Crystals that contain silver, calculated maximum zone-centre phonon frequency without LO shift and minimum optical phonon frequency

The table lists 14 crystals that contain silver with their maximum zone-centre phonon frequency without LO shift and minimum optical phonon frequency, calculated with MACE-MPA-0+D3(BJ) in MACE.

| crystal | structure | max. phonon at Γ, no LO shift (cm⁻¹) | min. optical phonon at Γ (cm⁻¹) |
|---|---|---|---|
| AgBiSbI | R3m | 127 | 32 |
| AgBiAsI | R3m | 150 | 43 |
| AgInTe2 | I-42d | 166 | 23 |
| InAgSe2 | I-42d | 204 | 16 |
| AgBiPI | R3m | 212 | 40 |
| GaAgCl4 | C2/m | 288 | 28 |
| AlAgSe2 | P3m1 | 329 | 46 |
| Ag2Bi2SO3 | Imm2 | 389 | -236 |
| CsAgO | Cmcm | 500 | 23 |
| La2Hf3Ag2O10 | I4/mmm | 756 | -110 |
| AgAuBr2O8 | R3m | 790 | -68 |
| Ta2AgBiO7 | P4/mmm | 889 | -170 |
| AgH2N | P4_2/ncm | 3283 | -165 |
| AgAsH4O4 | P2/m | 3676 | -271 |

Where the minimum optical phonon frequency is higher, the maximum zone-centre phonon frequency without LO shift is mostly lower. AlAgSe2 and AgInTe2 run against this. AlAgSe2 has the higher minimum optical phonon frequency (46 cm⁻¹ against 23 cm⁻¹), but its maximum zone-centre phonon frequency without LO shift, 329 cm⁻¹, is higher than the 166 cm⁻¹ of AgInTe2.

A further exception is found for AgAuBr2O8 and Ag2Bi2SO3: AgAuBr2O8 has the higher minimum optical phonon frequency (-68 cm⁻¹ against -236 cm⁻¹), yet its maximum zone-centre phonon frequency without LO shift is higher than that of Ag2Bi2SO3 (790 cm⁻¹ against 389 cm⁻¹). The minimum optical phonon frequency of AlAgSe2, 46 cm⁻¹, is the highest minimum optical phonon frequency in the table. At the other end stands AgAsH4O4 with -271 cm⁻¹. In the series AgBiPI 40 cm⁻¹, AgBiAsI 43 cm⁻¹, AgBiSbI 32 cm⁻¹, one element is replaced by the next one down its group, but the minimum optical phonon frequency does not change in one direction throughout. A negative value in the phonon frequency table is to be read as an imaginary frequency. This means the structure is not stable as given.